The elastic constant C11 and Fermi velocity of crystals that contain germanium

The table below lists the elastic constant C11 and Fermi velocity of 9 crystals that contain germanium. All values were calculated with LDA using VASP 6.6.1.

```
crystal      structure  C11 (GPa)  mean Fermi velocity (×10⁵ m/s)
GeSn         rock salt     154.91                           13.49
AlAgGe    half-Heusler      86.93                            8.47
ZrGe         rock salt     306.65                            4.76
TiGe         rock salt     299.85                            3.64
CoNiSiGe          P4mm     213.93                            3.59
MgInGe    half-Heusler      50.04                            8.20
CdGeN2            R-3m     378.40                            2.73
NbGe         rock salt     395.65                            4.91
ScGe         rock salt     209.16                            5.34
```

At one end of the range lies GeSn, with a Fermi velocity of 13.49 ×10⁵ m/s, and at the other end lies CdGeN2, with a Fermi velocity of 2.73 ×10⁵ m/s. The elastic constant C11 tends to be lower where the Fermi velocity is higher. Comparison of NbGe with CoNiSiGe shows a departure from this pattern. The Fermi velocity of NbGe is higher (4.91 ×10⁵ m/s compared with 3.59 ×10⁵ m/s), whereas its elastic constant C11 is higher (395.65 GPa compared with 213.93 GPa).